**Calculated values of formation energy and volume per atom for crystals of space group Cm**

Calculations with SevenNet-0 in SevenNet gave the formation energy and volume per atom of 16 crystals of space group Cm, which are listed in the table.

\begin{tabular}{lrr}
\hline
crystal & formation energy (eV/atom) & volume per atom (Å³) \\
\hline
CaHf2ZnO4F4 & -3.201 & 12.156 \\
Zr2TiPb3O9 & -2.418 & 14.444 \\
Si3GeO8 & -2.314 & 9.305 \\
HfCd2SnO6 & -1.942 & 14.109 \\
ZnGa2Cd2GeO8 & -1.495 & 12.188 \\
Sc3AlIn2N6 & -1.027 & 11.581 \\
YScIn2N4 & -0.801 & 13.128 \\
YAl2Ga2InN6 & -0.754 & 13.162 \\
Cd2SeS & -0.631 & 28.060 \\
Li2SnTe3 & -0.555 & 32.656 \\
Al3GaAs3P & -0.498 & 22.839 \\
Ag2HgSiSe3O & -0.497 & 24.437 \\
Al4SbAs2P & -0.432 & 24.086 \\
Al3Ga3Sb2As4 & -0.334 & 25.580 \\
CdRh2Ge2Pb & -0.230 & 18.739 \\
Si3Ge2 & -0.014 & 21.590 \\
\hline
\end{tabular}

The volume per atom mostly rose with the formation energy across the table. An exception appeared between CdRh2Ge2Pb and Cd2SeS. The formation energy was -0.230 eV/atom for CdRh2Ge2Pb and -0.631 eV/atom for Cd2SeS, but the volume per atom was 18.739 Å³ and 28.060 Å³, so the volume per atom of CdRh2Ge2Pb was smaller. The formation energy was highest for Si3Ge2, with -0.014 eV/atom, and lowest for CaHf2ZnO4F4, with -3.201 eV/atom. Averaged over the 6 crystals that contain oxygen, the formation energy was -1.978 eV/atom, against -0.528 eV/atom for the rest.

Whether every crystal listed here can be synthesised was not established by the calculations. Some are known only as hypothetical structures.